Each of the 9 elemental crystals in the table has its shear modulus, elastic constant C33, c-axis Drude plasma energy and Debye temperature from a calculation with r2SCAN, run in the unnamed plane-wave code.

```
crystal,structure,shear modulus (GPa),C33 (GPa),c-axis Drude plasma energy (eV),elastic Debye temperature (K)
Zr,hcp,40,169.51,4.3,291
Lu,hcp,30,90.10,5.2,187
Na,hcp,3,15.92,6.1,169
Re,hcp,181,701.10,8.8,398
Ag,hcp,30,169.24,9.2,221
Ag,P6_3/mmc,30,166.73,9.2,221
Tc,hcp,144,565.66,9.4,488
Os,hcp,281,886.03,9.6,483
Al,hcp,30,142.30,13.3,436
```

The highest c-axis Drude plasma energy belongs to Al (13.3 eV), the lowest c-axis Drude plasma energy to Zr (4.3 eV). As a rule, though not without exceptions, a higher Debye temperature goes with a higher c-axis Drude plasma energy in this table. The tendency does not hold for Zr and Na. The Debye temperature of Zr is higher (291 K against 169 K), but its c-axis Drude plasma energy is lower (4.3 eV against 6.1 eV).